**Computed values of densities of states near the Fermi level, crystals of space group R-3m**

Listed below are the densities of states near the Fermi level of 8 crystals of space group R-3m, as calculated with PBEsol in SIESTA. Before these calculations, all structures were relaxed with PBE. The mean atomic mass in the table is not a calculated result. It follows directly from the formula.

| crystal | DOS within 0.2 eV of the Fermi level (states/eV per atom) | mean atomic mass (u) |
|---|---|---|
| Al4Co | 0.495 | 33 |
| Ti2Ta2VC5 | 0.338 | 57 |
| Zr4WC5 | 0.242 | 61 |
| Zr3TaC4 | 0.249 | 63 |
| Zr3Hf2N5 | 0.330 | 70 |
| Ca2Pd3Ge | 0.299 | 79 |
| GaPd3BiS2 | 0.423 | 95 |
| Co2Au3 | 1.157 | 142 |

For these crystals, the mean atomic mass and the density of states near the Fermi level appear to be unrelated. Splitting the table helps here: the 3 crystals that contain zirconium have an average density of states near the Fermi level of 0.274 states/eV per atom, the other crystals one of 0.542 states/eV per atom.